The data set contains 8 films that contain zinc. For each, the mean nearest-neighbour distance and surface energy were calculated with MACE-MPA-0, using MACE 0.3.16.

```
crystal            crystal structure    film  mean nearest-neighbour distance (Å)  surface energy (J/m²)
ZnCuTeS(11-20)                   R3m   3.8 Å                                2.335                    0.3
Zn3Cd2S5(11-20)                  R3m   3.9 Å                                2.324                    0.2
ZnCdSeS(11-20)                   R3m   4.1 Å                                2.376                    0.2
MgZn2O3(11-20)                  P3m1   4.9 Å                                1.919                    1.1
Mg2ZnPd(110)                 Heusler   6.9 Å                                2.747                    0.9
Zn4Ni3Ag(010)                   Cmmm  18.0 Å                                2.536                    1.6
ZnGeO3(11-20)                    R-3   7.5 Å                                1.899                    1.0
Zn2Cd2HgS5(11-20)                R3m   8.1 Å                                2.420                    0.3
```

The values of the surface energy and of the mean nearest-neighbour distance appear unrelated across these crystals. Separating the 4 crystals that contain sulfur from the others gives mean values of the surface energy of 0.2 J/m² and 1.2 J/m², respectively.